For 8 sheets that contain fluorine, the band gap, in-plane Young's modulus and ionisation energy were calculated at the PBEsol level using VASP. The results are collected in the following table.

```
crystal  band gap (eV)  in-plane Young's modulus (N/m)  ionisation energy (eV)
InF                1.8                           16.68                    4.83
PbIF               2.3                           46.41                    6.52
PbBrF              3.0                           49.21                    7.06
TlF                3.5                           14.36                    5.77
CdF2               3.8                           38.68                    8.76
CsF                4.5                           25.76                    5.16
RbF                4.8                           32.28                    5.61
KF                 5.2                           37.70                    5.98
```

Crystals with a higher in-plane Young's modulus tend to have a higher ionisation energy as well. The trend does not hold for every pair. CsF has the higher in-plane Young's modulus (25.76 N/m against 14.36 N/m), yet its ionisation energy is lower than that of TlF (5.16 eV against 5.77 eV). The highest in-plane Young's modulus in the table belongs to PbBrF, with 49.21 N/m. The lowest belongs to TlF, with 14.36 N/m.